### Table of Fermi velocity and formation energy for crystals of three elements

Here we list Fermi velocity and formation energy for 6 crystals of three elements. The calculations used r2SCAN-L and were run in VASP 6.6.1.

\begin{tabular}{lrrr}
\hline
crystal & structure & mean Fermi velocity (×10⁵ m/s) & formation energy (eV/atom) \\
\hline
Co2ReGe & Heusler & 2.426 & 0.254 \\
CrCo2Ge & Heusler & 2.558 & -0.124 \\
Ti2InW & P4/mmm & 3.370 & -0.180 \\
Ti2AlW & P4/mmm & 3.937 & -0.295 \\
MgScAg2 & Heusler & 5.045 & -0.223 \\
MgScAu2 & Heusler & 7.048 & -0.704 \\
\hline
\end{tabular}

In most cases, the Fermi velocity is lower where the formation energy is higher. This is a tendency, not a rule. One exception is MgScAg2. It has a higher formation energy than Ti2AlW (-0.223 eV/atom against -0.295 eV/atom), but its Fermi velocity is higher (5.045 ×10⁵ m/s against 3.937 ×10⁵ m/s). The Fermi velocity is highest for MgScAu2 and lowest for Co2ReGe. The values are 7.048 ×10⁵ m/s and 2.426 ×10⁵ m/s.